## Crystals that contain chlorine: Poisson's ratio, longitudinal speed of sound and mean nearest-neighbour distance

Included here are 7 crystals that contain chlorine, each with its Poisson's ratio, longitudinal speed of sound and mean nearest-neighbour distance. The calculations were carried out in VASP at the PBEsol level.

| crystal | structure | Poisson's ratio | longitudinal speed of sound (km/s) | mean nearest-neighbour distance (Å) |
|---|---|---|---|---|
| Ag4BrCl3 | Pm-3m | 0.4264 | 3.31 | 2.754 |
| CsSnI2Cl | P4/mmm | 0.3053 | 2.76 | 3.163 |
| BaSrPCl | P4/mmm | 0.2552 | 4.23 | 3.126 |
| CsSrBr2Cl | Pm | 0.3293 | 2.73 | 3.044 |
| Ba2SrCl6 | P-62m | 0.3075 | 4.02 | 3.063 |
| CsKCl2 | P4/mmm | 0.2936 | 3.09 | 3.323 |
| K4BrCl3 | Pm-3m | 0.2734 | 3.67 | 3.167 |

Ag4BrCl3 has the highest Poisson's ratio of all entries, at 0.4264. At the other end is BaSrPCl, with 0.2552. There is a broad tendency for a higher Poisson's ratio to go with a smaller mean nearest-neighbour distance. One counter-example is CsKCl2, whose Poisson's ratio of 0.2936 is higher than the 0.2552 of BaSrPCl. Even so, its mean nearest-neighbour distance is larger, at 3.323 Å compared with 3.126 Å. Taking only the 3 crystals that contain bromine, the mean Poisson's ratio comes to 0.3430. The other crystals give a mean of 0.2904.